## Worked example: the Young's modulus and minimum optical phonon frequency of crystals of space group R3m

For 20 crystals of space group R3m, the Young's modulus and minimum optical phonon frequency were computed with PET-MAD-S 1.6. The program used was UPET 0.3.1. The table summarises the results.

```
crystal       Young's modulus (GPa)  min. optical phonon at Γ (cm⁻¹)
Re3WTe4S4                      91.1                               95
MgZnTe2                        45.5                               43
TaRe3Te4S4                     74.7                               87
GaInBiSb                       54.5                               37
Cd2SnPb2Se5                    57.9                               33
Mg4HgTe5                       31.3                               18
CuAgBr2                        11.3                               22
Al3B2As2P3                    155.7                               70
ZnSnN2                        167.4                               98
Mg5TeS4                        51.9                               40
BePbAs2                        85.9                               49
GaIn4As5                       68.9                               32
Zn3Hg2Se2S3                    60.5                               21
Si5Ge2C3                      196.0                               74
Ge2SnN4                       321.6                              130
Si3Ge4Pb                       91.5                               37
AlGa2In2As5                    83.7                               37
Si7Ge2Sn                      113.4                               49
ScAl2GaN4                     390.6                              134
Al3Ga2Sb2As3                   87.6                               40
```

- Of the crystals in the table, ScAl2GaN4 has the highest minimum optical phonon frequency, 134 cm⁻¹, and Mg4HgTe5 has the lowest, 18 cm⁻¹.
- Broadly speaking, the Young's modulus increases with the minimum optical phonon frequency in this set, so that a higher minimum optical phonon frequency generally means a higher Young's modulus.
- Not every crystal fits this picture. For MgZnTe2 the minimum optical phonon frequency is 43 cm⁻¹, which is higher than the 32 cm⁻¹ of GaIn4As5, but for GaIn4As5 the Young's modulus is 68.9 GPa, and that of MgZnTe2, 45.5 GPa, is lower.
- Another exception is found when TaRe3Te4S4 is compared with Si3Ge4Pb. The minimum optical phonon frequency of TaRe3Te4S4 is higher, at 87 cm⁻¹ compared with 37 cm⁻¹ for Si3Ge4Pb, but its Young's modulus of 74.7 GPa is lower than the value of 91.5 GPa for Si3Ge4Pb.
- If we separate the 3 crystals that contain nitrogen from the rest, we find an average minimum optical phonon frequency of 121 cm⁻¹ for this group and 46 cm⁻¹ for the remaining crystals.